## Crystals of two elements: maximum zone-centre phonon frequency without LO shift, minimum optical phonon frequency and mean nearest-neighbour distance

For 10 crystals of two elements, the maximum zone-centre phonon frequency without LO shift, minimum optical phonon frequency and mean nearest-neighbour distance were calculated with MACE-MPA-0 in MACE. The values are given below. The mean atomic mass requires no calculation beyond the formula.

| crystal | max. phonon at Γ, no LO shift (cm⁻¹) | min. optical phonon at Γ (cm⁻¹) | mean nearest-neighbour distance (Å) | mean atomic mass (u) |
|---|---|---|---|---|
| TiO2 (P4_2/mnm) | 761 | -111.16 | 1.96 | 26.6 |
| Zr3C2 (P6_3/mmc) | 574 | -36.06 | 2.28 | 59.5 |
| Al5Cu (P-3m1) | 267 | 13.39 | 2.71 | 33.1 |
| Si2Pb (I-4m2) | 373 | 48.92 | 2.55 | 87.8 |
| Ti2Ni (P-3m1) | 240 | 50.78 | 2.56 | 51.5 |
| Au8Pt (I4/mmm) | 122 | 62.67 | 2.91 | 196.8 |
| Pd5Pt3 (Cmm2) | 209 | 81.89 | 2.78 | 139.7 |
| Pt2Mo (I4/mmm) | 152 | 96.31 | 2.74 | 162.0 |
| NiAg3 (Cu3Au type) | 171 | 101.36 | 2.84 | 95.6 |
| VPd3 (Cu3Au type) | 213 | 119.68 | 2.77 | 92.6 |

- VPd3 has the highest minimum optical phonon frequency (119.68 cm⁻¹) and TiO2 the lowest minimum optical phonon frequency (-111.16 cm⁻¹).
- A tendency is seen for the maximum zone-centre phonon frequency without LO shift to be lower in crystals whose minimum optical phonon frequency is higher.
- VPd3 and Au8Pt run against this. VPd3 has the higher minimum optical phonon frequency (119.68 cm⁻¹ against 62.67 cm⁻¹), but its maximum zone-centre phonon frequency without LO shift, 213 cm⁻¹, is higher than the 122 cm⁻¹ of Au8Pt.

Imaginary phonon frequencies are recorded in the table with a negative sign. Any such entry shows that the structure is not stable in this form.